Films that contain tin: electron affinity, minimum direct gap and ionisation energy

The table below lists the electron affinity, minimum direct gap and ionisation energy of 10 films that contain tin. All values were calculated with PBE+D3 in VASP. We took the structures as relaxed with PBEsol and did not relax them again.

| crystal | crystal structure | film | electron affinity (eV) | minimum direct gap (eV) | ionisation energy (eV) |
|---|---|---|---|---|---|
| GeSnO4(100) | Cmmm | 9.7 Å | 7.1 | 0.680 | 7.73 |
| SnS2(001) | Fd-3m | 10.4 Å | 5.0 | 0.926 | 5.96 |
| BeSnP2(110) | – | 10 Å, P at the surface | 4.8 | 0.759 | 5.22 |
| Be5Sn5As4P6(110) | – | 10 Å, As at the surface | 4.6 | 0.477 | 4.88 |
| GeSn(0001) | R-3m | 7.1 Å, H-capped | 4.4 | 0.155 | 4.59 |
| SnGeSiC(11-20) | R3m | 7.5 Å | 4.3 | 0.260 | 4.48 |
| ZnSnTeC(11-20) | R3m | 7.6 Å | 4.3 | 0.671 | 4.78 |
| Be5Sn5Sb4P6(110) | – | 10 Å, Sb at the surface | 4.1 | 0.612 | 4.57 |
| SiGe2Sn(11-20) | R3m | 8.2 Å, H-capped | 3.5 | 1.151 | 4.53 |
| SnC(110) | zinc blende | 7.1 Å, H-capped | 2.4 | 2.192 | 4.58 |

The electron affinity and the ionisation energy tend to go together in this table: a larger electron affinity usually comes with a higher ionisation energy. SnGeSiC(11-20) and SnC(110) go against this trend. SnGeSiC(11-20) has the larger electron affinity of the two (4.3 eV against 2.4 eV), yet its ionisation energy (4.48 eV) is lower than that of SnC(110) (4.58 eV). Looking at the ionisation energy column, the largest value is 7.73 eV for GeSnO4(100) and the smallest is 4.48 eV for SnGeSiC(11-20).